Here we compare mean nearest-neighbour distances for 11 crystals that contain tellurium. The values come from calculations with MS2, run in VASP 6.6.1. One column is different. The mean atomic mass comes from the formula, not from the calculations.

```json
[
  {"crystal": "BaTe", "structure": "rock salt", "mean nearest-neighbour distance (Å)": 3.516, "mean atomic mass (u)": 132.47},
  {"crystal": "HgPb3Te4", "structure": "Pm-3m", "mean nearest-neighbour distance (Å)": 3.172, "mean atomic mass (u)": 166.57},
  {"crystal": "GeSn2Te3", "structure": "P-3m1", "mean nearest-neighbour distance (Å)": 3.051, "mean atomic mass (u)": 115.47},
  {"crystal": "GeTe", "structure": "rock salt", "mean nearest-neighbour distance (Å)": 2.949, "mean atomic mass (u)": 100.11},
  {"crystal": "MnTe", "structure": "R-3m", "mean nearest-neighbour distance (Å)": 2.864, "mean atomic mass (u)": 91.27},
  {"crystal": "Mg3SnTe2Se2", "structure": "Pmmm", "mean nearest-neighbour distance (Å)": 2.861, "mean atomic mass (u)": 75.60},
  {"crystal": "Mg3CdTe2Se2", "structure": "Pmmm", "mean nearest-neighbour distance (Å)": 2.846, "mean atomic mass (u)": 74.81},
  {"crystal": "CdTe", "structure": "zinc blende", "mean nearest-neighbour distance (Å)": 2.822, "mean atomic mass (u)": 120.00},
  {"crystal": "Hg3Te2Se", "structure": "I-4m2", "mean nearest-neighbour distance (Å)": 2.752, "mean atomic mass (u)": 155.99},
  {"crystal": "Mg3PtTe2Se2", "structure": "Pmmm", "mean nearest-neighbour distance (Å)": 2.738, "mean atomic mass (u)": 85.14},
  {"crystal": "OsTe2", "structure": "Pa-3", "mean nearest-neighbour distance (Å)": 2.638, "mean atomic mass (u)": 148.48}
]
```

In this table, mean atomic mass and mean nearest-neighbour distance show no clear relation. Of all the crystals here, BaTe has the largest mean nearest-neighbour distance. Its value is 3.516 Å. The smallest mean nearest-neighbour distance is that of OsTe2, 2.638 Å.